Calculated work function and density of states near the Fermi level of films with (001) faces

The work function and density of states near the Fermi level shown below were not measured but calculated, with rev-vdW-DF2 in VASP 6.6.1, for 12 films with (001) faces. It is important to know that the atomic positions and cell shapes came from an earlier relaxation with PBEsol.

| crystal | crystal structure | film | work function (eV) | DOS within 0.2 eV of the Fermi level (states/eV per atom) |
|---|---|---|---|---|
| AgF(001) | rock salt | 12.2 Å | 5.74 | 0.44 |
| Co2Cu(001) | P2/m | 18.2 Å | 5.15 | 1.12 |
| CrB(001) | Cmcm | 5.8 Å | 5.03 | 0.78 |
| Co(001) | fcc | 5.2 Å | 5.01 | 1.57 |
| TaW2(001) | Fmmm | 20.3 Å | 5.01 | 0.55 |
| MnAs(001) | Pnma | 11.9 Å | 4.90 | 0.67 |
| TaNbW(001) | – | 14 Å, Nb at the surface | 4.88 | 0.74 |
| TaWMo(001) | – | 14 Å, Mo at the surface | 4.70 | 0.63 |
| HfC(001) | rock salt | 11.5 Å | 4.44 | 0.15 |
| TiSi(001) | Pnma | 9.9 Å | 4.31 | 0.86 |
| Th2SnSb(001) | – | 13 Å, Sn at the surface | 4.11 | 0.74 |
| Th2BiSb(001) | – | 13 Å, Bi at the surface | 3.93 | 0.76 |

If we compare the density of states near the Fermi level with the work function, no clear pattern appears in these data. Reading down the column, we find that the density of states near the Fermi level is highest for Co(001), at 1.57 states/eV per atom, and lowest for HfC(001), at 0.15 states/eV per atom.